The table lists the maximum shift of a host atom and defect formation energy of 10 oxygen interstitials. All values come from calculations with SevenNet-0 in SevenNet.

```json
[
  {"crystal": "HfN", "crystal structure": "NiAs type", "defect": "O interstitial, cell of 37 atoms", "max. shift of a host atom (Å)": 0.29, "defect formation energy (eV)": -1.28},
  {"crystal": "TaB2", "crystal structure": "P6/mmm", "defect": "O interstitial, cell of 25 atoms", "max. shift of a host atom (Å)": 0.30, "defect formation energy (eV)": 1.75},
  {"crystal": "PtSi", "crystal structure": "Pnma", "defect": "O interstitial, cell of 33 atoms", "max. shift of a host atom (Å)": 0.39, "defect formation energy (eV)": -0.35},
  {"crystal": "Te", "crystal structure": "Pm-3m", "defect": "O interstitial, cell of 33 atoms", "max. shift of a host atom (Å)": 0.40, "defect formation energy (eV)": -0.56},
  {"crystal": "Si", "crystal structure": "Ia-3", "defect": "O interstitial, cell of 33 atoms", "max. shift of a host atom (Å)": 0.40, "defect formation energy (eV)": -2.87},
  {"crystal": "GaB6As", "crystal structure": "C2", "defect": "O interstitial, cell of 33 atoms", "max. shift of a host atom (Å)": 0.46, "defect formation energy (eV)": -1.60},
  {"crystal": "MgS", "crystal structure": "rock salt", "defect": "O interstitial, cell of 33 atoms", "max. shift of a host atom (Å)": 0.63, "defect formation energy (eV)": -0.52},
  {"crystal": "YScSi2O7", "crystal structure": "C2", "defect": "O interstitial, cell of 34 atoms", "max. shift of a host atom (Å)": 0.85, "defect formation energy (eV)": 1.82},
  {"crystal": "GaInO3", "crystal structure": "R3c", "defect": "O interstitial, cell of 41 atoms", "max. shift of a host atom (Å)": 0.85, "defect formation energy (eV)": 2.08},
  {"crystal": "TiNbPb2O6", "crystal structure": "P4/mmm", "defect": "O interstitial, cell of 31 atoms", "max. shift of a host atom (Å)": 1.08, "defect formation energy (eV)": -2.04}
]
```

Knowing the maximum shift of a host atom of a crystal here says little about its defect formation energy. At 2.08 eV, the defect formation energy of the O interstitial in GaInO3 is the highest in the table. The lowest defect formation energy belongs to the O interstitial in Si, with -2.87 eV.

The defects considered are neutral. Their energies take the pure elements as the reservoir for exchanged atoms.